We ran r2SCAN calculations in the unnamed plane-wave code for 9 crystals that contain vanadium. The table shows the resulting formation energy, electron mean free path at 300 K and volume per atom. The mean atomic mass was not computed. It is taken from each formula.

| crystal | mean atomic mass (u) | formation energy (eV/atom) | electron mean free path at 300 K (nm) | volume per atom (Å³) |
|---|---|---|---|---|
| TaVN (P4/nmm) | 82.0 | -1.0001 | 9 | 11.53 |
| Zr2Ta2VN5 (P-6m2) | 66.5 | -1.3286 | 4 | 10.92 |
| V3Mo (Cmcm) | 62.2 | -0.0759 | 3 | 13.80 |
| TiTaVN3 (P-6) | 53.6 | -1.3363 | 7 | 10.39 |
| ZrV2C (Cmcm) | 51.3 | -0.3906 | 4 | 12.83 |
| ZrNb2VN4 (P3m1) | 48.0 | -1.3580 | 8 | 10.46 |
| TiVSi (P4/nmm) | 42.3 | -0.4076 | 4 | 14.26 |
| VSi2 (P6_422) | 35.7 | -0.4655 | 4 | 12.49 |
| V3B2 (P4/mbm) | 34.9 | -0.7972 | 15 | 9.77 |

A larger volume per atom tends to go with a shorter electron mean free path at 300 K. TaVN is an exception. Its volume per atom is larger than that of TiTaVN3 (11.53 Å³ against 10.39 Å³), but its electron mean free path at 300 K is longer (9 nm against 7 nm). The longest electron mean free path at 300 K is found for V3B2 (15 nm), the shortest electron mean free path at 300 K for V3Mo (3 nm).